Results for crystals of space group Pm-3n: density and mean nearest-neighbour distance

For 8 crystals of space group Pm-3n, density and mean nearest-neighbour distance were calculated with MACE-MPA-0 using MACE. The results are given below. Mean atomic mass is given for reference and is fixed by the formula of each crystal.

| crystal | mean atomic mass (u) | density (g/cm³) | mean nearest-neighbour distance (Å) |
|---|---|---|---|
| V3Ge | 56.36 | 7.12 | 2.43 |
| VGe3 | 67.21 | 7.21 | 2.57 |
| Mo3Si | 78.98 | 8.78 | 2.54 |
| Nb3Sb | 100.12 | 8.83 | 2.74 |
| Zr3Au | 117.66 | 9.48 | 2.82 |
| Mo3Ge | 90.12 | 9.77 | 2.56 |
| V3Au | 87.45 | 9.94 | 2.52 |
| ReW3 | 184.43 | 19.67 | 2.57 |

Crystals with a larger mean nearest-neighbour distance tend to have a higher mean atomic mass as well. The tendency does not hold for VGe3 compared with V3Au. With mean nearest-neighbour distance values of 2.57 Å and 2.52 Å, their mean atomic masses are 67.21 u and 87.45 u, so the mean atomic mass of VGe3 is lower. Mo3Ge and ReW3 have nearly the same mean nearest-neighbour distance (2.56 Å and 2.57 Å) but clearly different mean atomic masses (90.12 u and 184.43 u).